## Point defects in crystals that contain platinum and their calculated outward shift of the neighbours and maximum shift of a host atom

For each of 15 point defects in crystals that contain platinum, the workflow calculated the outward shift of the neighbours and maximum shift of a host atom with PBE, using VASP. The results are collected in the following table.

| crystal | crystal structure | defect | mean outward shift of neighbours (Å) | max. shift of a host atom (Å) |
|---|---|---|---|---|
| PtSi4 | P4/nbm | Si-on-Pt antisite, cell of 40 atoms | 0.09 | 0.103 |
| Pt2SnTe6 | P-3m1 | Sn-on-Pt antisite, cell of 36 atoms | 0.22 | 0.228 |
| CuPt | R-3m | Pt-on-Cu antisite, cell of 32 atoms | 0.03 | 0.050 |
| Fe6NiPt | P4/mmm | Fe vacancy (next to 10 Fe and 4 Pt), cell of 31 atoms | -0.02 | 0.050 |
| FePt | P4/mmm | Fe-on-Pt antisite, +1.6% biaxial strain in the (001) plane, cell of 32 atoms | -0.03 | 0.037 |
| Pt | I4/mmm | Pt vacancy, −1% biaxial strain in the (001) plane, cell of 26 atoms | -0.06 | 0.067 |
| Sr4AuPt3As4 | Pmm2 | Pt vacancy (site 2 of 3), cell of 23 atoms | 0.08 | 0.079 |
| SrPtAs | P6_3/mmc | Pt vacancy, cell of 23 atoms | 0.05 | 0.054 |
| InPt6Sb | P4/mmm | Sb vacancy, cell of 31 atoms | -0.07 | 0.095 |
| ScPt3 | Cu3Au type | Sc vacancy, cell of 31 atoms | -0.04 | 0.038 |
| LaLuPt2Bi2 | R3m | Bi vacancy (10-fold site), cell of 23 atoms | 0.01 | 0.176 |
| SrPt2 | cubic Laves | Sr vacancy, cell of 23 atoms | -0.04 | 0.347 |
| Al2PtIr | P4/mmm | Ir-on-Al antisite, cell of 32 atoms | 0.01 | 0.182 |
| CuPt3 | Cu3Au type | Cu-on-Pt antisite, cell of 32 atoms | -0.02 | 0.024 |
| GaPt6Sn | P4/mmm | Pt vacancy (next to 8 Pt and 4 Sn), cell of 31 atoms | -0.05 | 0.119 |

The outward shift of the neighbours gives little indication of the maximum shift of a host atom here, since the two do not follow each other in any clear way. Among all entries, the Sn-on-Pt antisite in Pt2SnTe6 shows the largest outward shift of the neighbours and the Sb vacancy in InPt6Sb the smallest outward shift of the neighbours, with values of 0.22 Å and -0.07 Å respectively.